Comparison of crystals that contain arsenic by densities of states near the Fermi level

We calculated the densities of states near the Fermi level of 12 crystals that contain arsenic with LDA (VWN) in FLEUR and list the results below. Before these calculations, the geometries were relaxed with PBEsol. The mean atomic mass requires no calculation, since the formula alone fixes it.

| crystal | structure | mean atomic mass (u) | DOS within 0.2 eV of the Fermi level (states/eV per atom) |
|---|---|---|---|
| NiAs2 | Pnnm | 70 | 0.41 |
| BaMn2As2 | I4/mmm | 79 | 0.35 |
| BaNi2As2 | I4/mmm | 81 | 0.77 |
| YAs | rock salt | 82 | 0.12 |
| Y3AsSe3 | R3m | 83 | 0.84 |
| InAs | rock salt | 95 | 0.57 |
| InAs | NiAs type | 95 | 0.40 |
| BaPd2As2 | P4/mmm | 100 | 0.48 |
| TaAs2 | P6_222 | 110 | 0.54 |
| WAs2 | I4/mmm | 111 | 0.65 |
| Ta2AsP | P-6m2 | 117 | 0.16 |
| TaAs | WC type | 128 | 0.15 |

Y3AsSe3 has the highest density of states near the Fermi level in the table, at 0.84 states/eV per atom, and YAs the lowest, at 0.12 states/eV per atom. The mean atomic mass and the density of states near the Fermi level show no clear relation in this table. YAs and Y3AsSe3 have nearly the same mean atomic mass, 82 u and 83 u, but clearly different values of density of states near the Fermi level, 0.12 states/eV per atom and 0.84 states/eV per atom. Averaged over the 3 crystals that contain tantalum, the density of states near the Fermi level is 0.28 states/eV per atom, against 0.51 states/eV per atom for the rest.